In this round I calculated ionisation energy and electron affinity for 9 sheets that contain antimony using GPAW 26.7.0 with PBE+D3, and I list the values here. I did not relax the structures in this step. They come from an earlier relaxation with PBE.

| crystal | ionisation energy (eV) | electron affinity (eV) |
|---|---|---|
| Sb2SeS2 | 5.79 | 5.065 |
| Sb4SeS5 | 5.71 | 5.056 |
| BiSb5Se9 | 5.50 | 4.998 |
| Sb2Se3 | 5.29 | 4.729 |
| Sb4Se5S | 5.23 | 4.704 |
| BiSb5Te9 | 5.08 | 4.405 |
| Sb4Te5S | 4.83 | 4.005 |
| Sb2Te3 | 4.76 | 3.983 |
| BiSb3Te6 | 4.52 | 3.937 |

Among these results, BiSb3Te6 has the lowest ionisation energy (4.52 eV) and Sb2SeS2 the highest ionisation energy (5.79 eV). I checked the ranking: every crystal holds the same place in the order of ionisation energy as in the order of electron affinity.